# Maximum zone-centre phonon frequency without LO shift and shear modulus in a set of crystals that contain sulfur

The table gives the maximum zone-centre phonon frequency without LO shift and shear modulus of 9 crystals that contain sulfur, all of which I computed at the Stillinger-Weber level using LAMMPS.

| crystal | max. phonon at Γ, no LO shift (cm⁻¹) | shear modulus (GPa) |
|---|---|---|
| Cd3HgTe2S2 (P3m1) | 348.88 | 23.59 |
| Zn5Cd5Se8S2 (Cm) | 419.28 | 32.11 |
| Zn5HgTe5S (Cm) | 397.98 | 22.86 |
| Zn3TeS2 (I-4m2) | 442.34 | 29.04 |
| Zn7Te2Se2S3 (Imm2) | 449.31 | 34.06 |
| Zn5Te2Se2S (R3m) | 416.61 | 35.42 |
| Zn3Cd3Te5S (Cm) | 388.79 | 22.45 |
| Hg6TeSe2S3 (Cm) | 336.76 | 19.72 |
| Hg6Te3SeS2 (P31m) | 325.02 | 16.19 |

At the upper end of the maximum zone-centre phonon frequency without LO shift values lies Zn7Te2Se2S3 with 449.31 cm⁻¹. At the lower end lies Hg6Te3SeS2 with 325.02 cm⁻¹. A higher maximum zone-centre phonon frequency without LO shift mostly goes along with a higher shear modulus in this set. An exception: Zn3TeS2 has a higher maximum zone-centre phonon frequency without LO shift than Zn5Te2Se2S (442.34 cm⁻¹ against 416.61 cm⁻¹), yet its shear modulus of 29.04 GPa is lower than the 35.42 GPa of Zn5Te2Se2S. The mean maximum zone-centre phonon frequency without LO shift is 419.05 cm⁻¹ for the 6 crystals that contain zinc and 336.89 cm⁻¹ for those that do not.

Some of these crystals exist only on paper, and calculations like mine do not show whether all of them can be made.